Using the unnamed code and PBEsol, the formation energy, elastic constant C12 and elastic constant C13 were calculated for 8 crystals of two elements. The results are tabulated below.

| crystal | structure | formation energy (eV/atom) | C12 (GPa) | C13 (GPa) |
|---|---|---|---|---|
| AlI | NiAs type | -0.066 | 4.5 | 16.8 |
| Ti6Ta | I4/mmm | 0.091 | 112.5 | 110.3 |
| Al3Fe4 | I4/mmm | -0.219 | 95.9 | 124.5 |
| Ge7C | P3m1 | 0.340 | 51.1 | 33.6 |
| Al3Fe2 | I4/mmm | -0.364 | 132.3 | 114.9 |
| WMo8 | I4/mmm | -0.005 | 172.1 | 178.0 |
| GePb4 | R-3m | 0.324 | 24.4 | 27.5 |
| Gd2O3 | P-4m2 | -3.329 | 98.0 | 59.4 |

The highest elastic constant C13 in the table belongs to WMo8 (178.0 GPa), and the lowest to AlI (16.8 GPa). The elastic constants C12 and elastic constants C13 broadly follow each other: where the elastic constant C12 is higher, the elastic constant C13 is mostly higher too. The trend does not hold for Ti6Ta and Al3Fe4. Although the elastic constant C12 of Ti6Ta is higher (112.5 GPa compared with 95.9 GPa), its elastic constant C13 of 110.3 GPa is lower than the 124.5 GPa of Al3Fe4.